Table of density of states near the Fermi level and maximum atomic spin moment for point defects in crystals that contain rhodium

Each row gives the density of states near the Fermi level and maximum atomic spin moment of one of 13 point defects in crystals that contain rhodium, as calculated with r2SCAN in VASP.

| crystal | crystal structure | defect | DOS within 0.4 eV of the Fermi level (states/eV per atom) | max. spin moment of an atom (μB) |
|---|---|---|---|---|
| MnAl2FeRh4 | P4/mmm | Co-doped, cell of 32 atoms | 0.2 | 3.9 |
| CuRh2Si | Heusler | Ni-doped, cell of 32 atoms | 0.4 | 0.9 |
| Co7Rh3 | P3m1 | 14.3% Fe | 1.0 | 2.9 |
| Rh3Se8 | R-3 | Ni-doped, cell of 33 atoms | 0.3 | 1.1 |
| Al2CoRh | P4/mmm | Al-on-Rh antisite, cell of 32 atoms | 0.3 | 0.8 |
| Rh3Si2 | P-3m1 | Fe-doped, cell of 30 atoms | 0.2 | 2.0 |
| AlRh | CsCl type | 25% Mo | 0.6 | 1.5 |
| Rh3Pb2Se2 | R-3m | Mn-doped, cell of 28 atoms | 0.4 | 4.5 |
| TaAl5Rh4 | P4/mmm | Co-doped, cell of 40 atoms | 0.3 | 2.1 |
| Rh | fcc | 12.5% Fe | 1.1 | 3.5 |
| K2RhF6 | P-3m1 | K vacancy, cell of 26 atoms | 0.4 | 0.9 |
| Rh2WO6 | P4_2/mnm | Cr-doped, cell of 36 atoms | 0.2 | 2.3 |
| CrRh3 | Cu3Au type | Mo-doped, cell of 32 atoms | 1.0 | 2.9 |

The largest maximum atomic spin moment in the table belongs to Mn-doped Rh3Pb2Se2 (4.5 μB), the smallest to the Al-on-Rh antisite in Al2CoRh (0.8 μB). Sorting by density of states near the Fermi level gives no recognisable order in maximum atomic spin moment.